Here are 13 films with (100) faces, and for each one we've got the mean nearest-neighbour distance and surface energy, computed with MACE-MPA-0 using MACE.

```
crystal        crystal structure    film  mean nearest-neighbour distance (Å)  surface energy (J/m²)
MgCd4Te5(100)               Imm2   4.7 Å                               2.7773                   0.17
SnSiO4(100)              P-42_1m   4.5 Å                               1.7002                   0.33
Sr2Pb3(100)               P4/mbm   8.4 Å                               3.2530                   0.46
TiRuO4(100)                 Cmmm   6.5 Å                               1.9050                   0.65
Si2GeC(100)               Pmn2_1  10.0 Å                               2.0097                   0.78
B3SbAs2(100)                Imm2   5.2 Å                               2.0376                   0.83
FeSe2(100)                  Pnnm  11.7 Å                               2.3016                   1.16
Si2CN4(100)                 Aea2   5.5 Å                               1.4679                   1.21
Al6CuRu2(100)               C2/m   8.4 Å                               2.5851                   1.38
ZnGeN2(100)               Pna2_1   8.3 Å                               1.8698                   1.50
HfTiC(100)                  Cmmm  14.1 Å                               2.1549                   2.00
Fe2Ni3(100)                 C2/m   3.6 Å                               2.4335                   2.06
WMo3(100)                   C2/m   8.9 Å                               2.6836                   2.90
```

Between surface energy and mean nearest-neighbour distance there's no clear relation in this table.